**Overview of the calculated volume per atom and minimum optical phonon frequency of crystals that contain barium**

For 18 crystals that contain barium, the volume per atom and minimum optical phonon frequency were calculated with PET-MAD-S 1.6 using UPET 0.3.1, and the results are given in the table.

| crystal | structure | volume per atom (Å³) | min. optical phonon at Γ (cm⁻¹) |
|---|---|---|---|
| BaAlAuH6 | F-43m | 12.83 | −230 |
| BaLiP | P-6m2 | 25.40 | 116 |
| BaNaF3 | cubic perovskite | 14.84 | 33 |
| BaNa4N2 | I4_1/amd | 21.59 | −93 |
| BaSrO2 | R-3m | 19.15 | 78 |
| BaTiAg2Se4 | I222 | 27.19 | 31 |
| BaSrGe6 | Fm-3m | 23.40 | −166 |
| Ba2SiGeF12 | C2/m | 13.46 | −49 |
| Ba3WSe6 | Fm-3m | 32.76 | −76 |
| Ba3CdF8 | Pm-3m | 17.95 | −77 |
| Ba5Br8Cl2 | P4/n | 35.48 | 38 |
| BaTiS4 | C2/c | 27.98 | 50 |
| BaZn2Si2 | Imm2 | 20.39 | 72 |
| BaAl4 | I4/mmm | 23.61 | 101 |
| Ba2SrS3 | Immm | 31.26 | 80 |
| BaGa2H2 | P-3m1 | 17.51 | 99 |
| Ba2PtGe3 | P6/mmm | 43.28 | −64 |
| Cs2BaSnBr2Cl4 | I4/mmm | 40.54 | −45 |

Within this set, the minimum optical phonon frequency cannot be inferred from the volume per atom, as no clear trend connects the two. Imaginary frequencies are given as negative values in the table. Their presence shows that the structure is unstable in this form.